This table holds calculated density and lattice parameter a for 6 crystals of space group Fm-3m. The method was PBEsol+D4, and the program was GPAW.

```
crystal  density (g/cm³)  a (Å)
Ti3Al               4.44  6.343
Fe3Ge               8.95  5.628
Ti3Si               4.82  6.185
Ti3Ta               8.16  6.418
Ti3Sn               6.41  6.476
Ta3Ru              16.52  6.374
```

Of all entries, Ti3Sn shows the largest lattice parameter a, 6.476 Å. At the other end is Fe3Ge, with 5.628 Å. Plotted against the lattice parameter a, the density shows no clear pattern. Ti3Al and Ta3Ru have nearly the same lattice parameter a, 6.343 Å and 6.374 Å. Their density differs clearly: 4.44 g/cm³ against 16.52 g/cm³.